Using VASP with r2SCAN, we computed the band gaps of 11 crystals that contain chlorine, and the table reports the results. All structures used here were relaxed beforehand with PBE+D3(BJ). Only the mean atomic mass is not a computed quantity here, as it is determined by the formula.

| crystal | structure | mean atomic mass (u) | band gap (eV) |
|---|---|---|---|
| NbSbAs2Cl2 | P3m1 | 73 | 0.000 |
| CrWAs2Cl2 | P-6m2 | 76 | 0.000 |
| NbSbCl | R3m | 83 | 0.000 |
| TaSbP2Cl2 | P-6m2 | 73 | 0.000 |
| CuHgCl4 | P-4m2 | 68 | 0.000 |
| Na2La2SbCl5 | I4/mmm | 62 | 0.236 |
| VInP2Cl2 | Pm | 50 | 0.566 |
| CuSbCl2F2 | Pmn2_1 | 49 | 1.107 |
| CdBrCl | Pmm2 | 76 | 2.961 |
| CdCl2 | P-4m2 | 61 | 3.507 |
| Mg2BrCl3 | Cm | 39 | 5.762 |

As a rule, though not without exceptions, the crystals with the larger band gaps show the lower mean atomic masses. Compared with CuHgCl4, CdBrCl has a larger band gap (2.961 eV versus 0.000 eV) but a mean atomic mass that is higher (76 u versus 68 u), contrary to the general tendency. Taking only the 5 crystals that contain antimony, the mean band gap comes to 0.269 eV. Over all other entries it is 2.133 eV.